**Computed Poisson's ratio and shear modulus for crystals of space group P-6m2**

Here we look at 9 crystals of space group P-6m2. For each one, LDA calculations in the unnamed plane-wave code gave the Poisson's ratio and shear modulus shown in the table.

```
crystal    Poisson's ratio  shear modulus (GPa)
Sc2CdSnO6           0.4015                 31.7
Y2Te2Se             0.3763                 13.9
Y2Te2S              0.3628                 16.6
Al3Cd               0.3597                 24.4
AlGaIn2O6           0.3137                 88.2
GaN                 0.3001                 48.3
B2PN                0.2865                 47.8
HfWN2               0.2356                217.5
BN                  0.2217                 97.9
```

Start with the extremes: the Poisson's ratio is highest for Sc2CdSnO6, at 0.4015, and lowest for BN, at 0.2217. In most cases a crystal with a higher Poisson's ratio than another has a lower shear modulus. Not every pair follows this. For Sc2CdSnO6 and Y2Te2S the Poisson's ratio is 0.4015 and 0.3628, and the shear modulus is 31.7 GPa and 16.6 GPa, so Sc2CdSnO6 has the higher Poisson's ratio but the higher shear modulus. Take the 4 crystals that contain nitrogen. Their mean Poisson's ratio is 0.2610, against 0.3628 for the others.